Below are the band gap and effective electron mass of 12 crystals that contain oxygen. They were calculated, not measured. The method was rVV10, and the program was VASP. Before these calculations, all structures were relaxed with r2SCAN. The mean atomic mass is not a result of the calculations. It follows from the formula.

| crystal | structure | mean atomic mass (u) | band gap (eV) | electron mass (mₑ) |
|---|---|---|---|---|
| Sr2HfSnO6 | Fm-3m | 57 | 4.009 | 0.345 |
| ZrSnO3 | P4mm | 52 | 1.291 | 0.350 |
| Lu2O3 | R-3c | 80 | 3.862 | 0.381 |
| ScGaO3 | Cm | 33 | 2.780 | 0.426 |
| Lu2SO2 | Ima2 | 83 | 2.138 | 0.431 |
| LuScAl2O6 | P2_1/c | 37 | 3.007 | 0.460 |
| K3NaSe2O8 | P-3m1 | 30 | 3.789 | 0.525 |
| Li7SbO6 | R3 | 19 | 3.829 | 0.652 |
| Li7BiO6 | R3 | 25 | 2.173 | 0.717 |
| ZrHfO4 | Pc | 56 | 3.819 | 1.525 |
| YScSi2O7 | C2 | 27 | 4.637 | 1.823 |
| Li7NbO6 | R3 | 17 | 3.816 | 2.538 |

In most pairs of crystals, the one with the higher mean atomic mass has the smaller effective electron mass. Lu2SO2 and ZrSnO3 go against this tendency. Lu2SO2 has the higher mean atomic mass, 83 u against 52 u. Yet its effective electron mass is larger, 0.431 mₑ against 0.350 mₑ. The largest effective electron mass in the table belongs to Li7NbO6, with 2.538 mₑ. The smallest belongs to Sr2HfSnO6, with 0.345 mₑ.